## Table of substitution energy, gap between filled and empty levels and change in volume per atom for point defects in crystals that contain hydrogen

The table lists 6 point defects in crystals that contain hydrogen with their substitution energy, gap between filled and empty levels and change in volume per atom. All values were calculated with PBE in the unnamed plane-wave code.

```
crystal        crystal structure                      defect  substitution energy (eV)  gap between filled and empty levels (eV)  change in volume (%)
RbNaH2O2                      Pm  Ba-doped, cell of 36 atoms                    -1.425                                      0.00                 0.832
InHO2                     Pmn2_1   F-doped, cell of 32 atoms                    -0.364                                      0.00                 2.927
Ba3SrH6Se12N2                P-6   S-doped, cell of 24 atoms                    -0.215                                      0.19                -0.711
CsPH2O4                   P2_1/m  Si-doped, cell of 32 atoms                     0.738                                      0.00                 4.967
Al2P3H3O9                 P6_3/m   F-doped, cell of 34 atoms                     1.963                                      1.42                 2.300
SrHBr                     P4/nmm  Te-doped, cell of 48 atoms                     2.915                                      0.44                 1.168
```

The gap between filled and empty levels and the substitution energy tend to rise together. Where the gap between filled and empty levels is larger, the substitution energy is mostly higher too. Compare S-doped Ba3SrH6Se12N2 and Si-doped CsPH2O4. The gap between filled and empty levels of S-doped Ba3SrH6Se12N2 is larger, at 0.19 eV against 0.00 eV. Yet its substitution energy is lower: -0.215 eV against 0.738 eV. The defects are neutral. Their energies refer to atoms exchanged with the pure elements.